Results for vanadium-doped crystals: distance to the site's neighbours, maximum atomic spin moment and density of states near the Fermi level

We calculated the distance to the site's neighbours, maximum atomic spin moment and density of states near the Fermi level of 9 vanadium-doped crystals with PBEsol, using VASP. The results are collected in the table.

| crystal | crystal structure | defect | mean distance to neighbours (Å) | max. spin moment of an atom (μB) | DOS within 0.4 eV of the Fermi level (states/eV per atom) |
|---|---|---|---|---|---|
| NbCo2 | cubic Laves | V-doped, cell of 24 atoms | 2.739 | 0.561 | 1.528 |
| TiCo2 | cubic Laves | V-doped, cell of 24 atoms | 2.715 | 0.309 | 1.451 |
| MnTe2 | Pa-3 | V-doped, cell of 24 atoms | 2.690 | 2.007 | 0.837 |
| Co3Mo | P6_3/mmc | V-doped, cell of 24 atoms | 2.491 | 0.321 | 0.911 |
| ZrN | rock salt | V-doped, cell of 32 atoms | 2.225 | 1.186 | 0.338 |
| ScTaN2 | P6_3/mmc | V-doped, cell of 32 atoms | 2.151 | 1.703 | 0.143 |
| HfTi2N3 | P-3m1 | V-doped, cell of 24 atoms | 2.127 | 0.283 | 0.379 |
| CrW2MoN4 | P-3m1 | V-doped, cell of 32 atoms | 2.089 | 0.029 | 0.464 |
| NbSi2C3 | I-4m2 | V-doped, cell of 30 atoms | 1.982 | 0.770 | 0.370 |

There was a general trend in the table for the density of states near the Fermi level to be higher when the distance to the site's neighbours was larger. An exception to this was found in V-doped ZrN compared with V-doped CrW2MoN4: 2.225 Å against 2.089 Å for the distance to the site's neighbours, which is larger for V-doped ZrN, but 0.338 states/eV per atom against 0.464 states/eV per atom for the density of states near the Fermi level, which is lower for V-doped ZrN. Another case that did not fit was V-doped ScTaN2 compared with V-doped NbSi2C3. With 2.151 Å, V-doped ScTaN2 had the larger distance to the site's neighbours of the two (V-doped NbSi2C3: 1.982 Å). Its density of states near the Fermi level, however, was lower, with 0.143 states/eV per atom for V-doped ScTaN2 and 0.370 states/eV per atom for V-doped NbSi2C3. V-doped TiCo2 and V-doped MnTe2 were close in distance to the site's neighbours, at 2.715 Å and 2.690 Å, yet far apart in density of states near the Fermi level, at 1.451 states/eV per atom and 0.837 states/eV per atom. For the 3 crystals that contain cobalt, the mean distance to the site's neighbours came to 2.648 Å, compared with 2.211 Å for the others. The distance to the site's neighbours was largest for V-doped NbCo2 (2.739 Å) and smallest for V-doped NbSi2C3 (1.982 Å).